Computed density of states near the Fermi level, elastic constant C44 and elastic constant C13 for a set of crystals of three elements

Listed in this table are 8 crystals of three elements, together with their density of states near the Fermi level, elastic constant C44 and elastic constant C13. All values were calculated with PBE using SIESTA.

\begin{tabular}{lrrr}
\hline
crystal & DOS within 0.2 eV of the Fermi level (states/eV per atom) & C44 (GPa) & C13 (GPa) \\
\hline
WMoN2 (P6\_3/mmc) & 0.365 & 204.67 & 219 \\
CaCuO2 (P4/mmm) & 0.185 & 36.47 & 27 \\
VNiF (R3m) & 0.970 & 28.43 & 24 \\
LaZn3Si2 (P6/mmm) & 0.455 & 33.21 & 53 \\
W3P2C (R32) & 0.417 & 177.48 & 198 \\
Co3PtSi4 (R3) & 0.447 & 78.31 & 156 \\
ZnAgPt2 (P4/mmm) & 0.451 & 89.54 & 157 \\
CdGeN2 (P3m1) & 0.151 & 38.08 & 74 \\
\hline
\end{tabular}

The elastic constant C13 generally increases with the elastic constant C44. Where the elastic constant C44 is higher, the elastic constant C13 is for the most part higher too. An exception is found in CaCuO2 and LaZn3Si2. The elastic constant C44 of CaCuO2 is higher (36.47 GPa against 33.21 GPa), but its elastic constant C13, at 27 GPa, is lower than that of LaZn3Si2, at 53 GPa. The elastic constant C44 ranges from 28.43 GPa for VNiF to 204.67 GPa for WMoN2.